**Outward shift of the neighbours, density of states near the Fermi level and maximum shift of a host atom for a set of oxygen vacancies**

We calculated the outward shift of the neighbours, density of states near the Fermi level and maximum shift of a host atom of 13 oxygen vacancies with r2SCAN. The calculations used the unnamed code. The table gives the results.

| crystal | crystal structure | defect | mean outward shift of neighbours (Å) | DOS within 0.4 eV of the Fermi level (states/eV per atom) | max. shift of a host atom (Å) |
|---|---|---|---|---|---|
| Ti6NO | P-31c | O vacancy, cell of 63 atoms | 0.02 | 0.627 | 0.02 |
| Hf6O | P-31c | O vacancy, cell of 41 atoms | -0.01 | 0.562 | 0.01 |
| CuO | P4_2/mmc | O vacancy, cell of 31 atoms | -0.14 | 0.558 | 0.14 |
| TiRuO4 | P-42_1m | O vacancy (next to 2 Ru and 1 Ti), cell of 23 atoms | 0.21 | 0.444 | 0.30 |
| NbO | Pm-3m | O vacancy, cell of 23 atoms | -0.09 | 0.384 | 0.09 |
| CaNi3O4 | Pm-3n | O vacancy, cell of 31 atoms | -0.01 | 0.379 | 0.05 |
| Mn2ZnO6 | P-31m | O vacancy, cell of 26 atoms | 0.28 | 0.348 | 0.31 |
| Ag2P2O7 | C2/m | O vacancy (site 3 of 3), cell of 32 atoms | -0.43 | 0.303 | 1.26 |
| Ba2Cu3O5 | Cmmm | O vacancy (site 3 of 3), cell of 49 atoms | 0.06 | 0.251 | 0.19 |
| BaSrTa2O6 | P4/mmm | O vacancy (site 3 of 3), cell of 29 atoms | -0.01 | 0.243 | 0.02 |
| Sr2AlMoO6 | Fm-3m | O vacancy, cell of 39 atoms | 0.03 | 0.239 | 0.13 |
| WSiGe2O8 | Cmm2 | O vacancy (site 3 of 4), cell of 23 atoms | 0.03 | 0.207 | 0.63 |
| Ba2CuHgO4 | P4/mmm | O vacancy (5-fold site), cell of 31 atoms | -0.11 | 0.106 | 0.16 |

The outward shift of the neighbours does not follow the maximum shift of a host atom in any clear way here. The O vacancy in Mn2ZnO6 has the largest outward shift of the neighbours, 0.28 Å. The O vacancy in Ag2P2O7 has the smallest outward shift of the neighbours, -0.43 Å.